Calculated minimum direct gaps of crystals that contain indium

Here we have calculated the minimum direct gaps for 8 crystals that contain indium, using rSCAN as the method and GPAW as the program, and collected the results in a table. The structures used here were not relaxed with the same method but had been relaxed beforehand with HSE06. The mean atomic mass in the table is not a result of the calculations. It follows directly from the chemical formula.

```
crystal           mean atomic mass (u)  minimum direct gap (eV)
Sc2In2P3F3 (C2)                     47                     0.89
AlGaIn2N4 (Cmmm)                    48                     1.14
ScAlIn2N4 (Cmmm)                    45                     1.57
YAlIn2N4 (Cmmm)                     50                     0.94
InSbF6 (R-3)                        44                     4.28
InAsO3 (R3m)                        48                     3.79
InPF6 (R-3)                         32                     5.36
InAsF6 (R-3)                        38                     4.60
```

If we sort the table by minimum direct gap, InPF6 comes out on top with 5.36 eV, and Sc2In2P3F3 sits at the bottom with 0.89 eV. There is a clear inverse trend between the minimum direct gap and the mean atomic mass. On the whole, the crystals with a larger minimum direct gap show a lower mean atomic mass. The comparison of AlGaIn2N4 with Sc2In2P3F3 goes against the trend. Although AlGaIn2N4 has the larger minimum direct gap of the two, 1.14 eV rather than 0.89 eV, its mean atomic mass is higher: 48 u against 47 u. The mean minimum direct gap is 1.22 eV for the 3 crystals that contain aluminium and 3.78 eV for the crystals that remain. In InPF6 5.36 eV, InAsF6 4.60 eV, InSbF6 4.28 eV, one element is exchanged for the next heavier member of its group, and each exchange lowers the minimum direct gap.